Below are shear modulus, longitudinal speed of sound and Poisson's ratio for 18 crystals of space group R-3m. They come from calculations with PBEsol, carried out in the unnamed code.

| crystal | shear modulus (GPa) | longitudinal speed of sound (km/s) | Poisson's ratio |
|---|---|---|---|
| La2Mg17 | 28.7 | 5.58 | 0.205 |
| TiW2B6 | 185.4 | 7.29 | 0.246 |
| Sn2TeSe | 31.1 | 3.79 | 0.247 |
| NaInS2 | 30.8 | 4.77 | 0.248 |
| Hf2Al3Pd | 85.1 | 5.31 | 0.250 |
| Sn8Te4SeS3 | 30.7 | 3.91 | 0.259 |
| KAsO2 | 50.3 | 6.15 | 0.276 |
| MoGeO2 | 82.9 | 6.16 | 0.279 |
| SiSn4 | 24.2 | 3.88 | 0.281 |
| Y4Se3 | 36.4 | 4.63 | 0.285 |
| K4CdP2 | 8.7 | 3.61 | 0.287 |
| Bi4Se3 | 20.7 | 2.86 | 0.292 |
| K4PdPt | 6.9 | 2.60 | 0.294 |
| TaNb3P4 | 87.3 | 6.30 | 0.298 |
| V2AlC | 74.6 | 7.47 | 0.313 |
| Pt3Ru2 | 122.1 | 5.07 | 0.324 |
| LiRhO2 | 50.5 | 5.59 | 0.328 |
| ZnCdO2 | 50.8 | 5.46 | 0.359 |

There is no clear link between shear modulus and Poisson's ratio in this set. Of all entries, ZnCdO2 shows the highest Poisson's ratio (0.359) and La2Mg17 the lowest (0.205). With shear moduli of 50.3 GPa and 50.8 GPa, KAsO2 and ZnCdO2 are close in shear modulus, yet the Poisson's ratio is 0.276 for KAsO2 and 0.359 for ZnCdO2. The 4 crystals that contain oxygen have a mean Poisson's ratio of 0.310, the others one of 0.274.